# Volume per atom and density of crystals of three elements

Here are the volume per atom and density I got for 14 crystals of three elements. All values were calculated in UPET with PET-OMat-S.

\begin{tabular}{lrrr}
\hline
crystal & structure & volume per atom (Å³) & density (g/cm³) \\
\hline
TiAlRh2 & P4/mmm & 14.35 & 8.1 \\
In2AsN & P-4m2 & 22.13 & 6.0 \\
Ni8SiGe3 & P-6m2 & 11.63 & 8.5 \\
ZnCd3S4 & Cm & 24.60 & 4.5 \\
NaRuO2 & R-3m & 11.07 & 5.9 \\
YCuO2 & R-3m & 15.56 & 4.9 \\
LuNiC2 & Amm2 & 11.52 & 9.3 \\
LiVSe2 & R-3m & 18.64 & 4.8 \\
CaMg14Nb & P-6m2 & 23.10 & 2.1 \\
Fe2Co2Ni & C2/m & 11.21 & 8.5 \\
ScInO3 & P6\_3/mmc & 13.22 & 5.2 \\
Hf3TiO8 & Amm2 & 11.02 & 8.9 \\
GdPd2P2 & I4/mmm & 16.81 & 8.5 \\
LiAuO & I4/mmm & 13.81 & 8.8 \\
\hline
\end{tabular}

In terms of volume per atom, ZnCd3S4 was at the top with 24.60 Å³ and Hf3TiO8 at the bottom with 11.02 Å³. Crystals with a larger volume per atom mostly had a lower density. This did not hold for LiAuO compared with NaRuO2. With a larger volume per atom of 13.81 Å³ against 11.07 Å³, LiAuO still had a higher density, 8.8 g/cm³ against 5.9 g/cm³. LiAuO came out denser than NaRuO2 even though it had the larger volume per atom. This was because its atoms were heavier on average, 73.30 u against 39.01 u, and density is the mean atomic mass divided by the volume per atom. The comparison of GdPd2P2 with ScInO3 was one more case that did not follow the trend. The volume per atom was larger for GdPd2P2, at 16.81 Å³ compared with 13.22 Å³ for ScInO3, yet the density of GdPd2P2 was higher, at 8.5 g/cm³ compared with 5.2 g/cm³. Density is the mean atomic mass over the volume per atom. For GdPd2P2 the mean mass was 86.41 u, against 41.55 u for ScInO3, which was enough to make GdPd2P2 the denser crystal even with its larger volume per atom. NaRuO2 and Hf3TiO8 had nearly the same volume per atom (11.07 Å³ and 11.02 Å³) but clearly different density: 5.9 g/cm³ against 8.9 g/cm³. For the 3 crystals that contain nickel, the volume per atom averaged 11.45 Å³, compared with 16.76 Å³ for the remaining ones.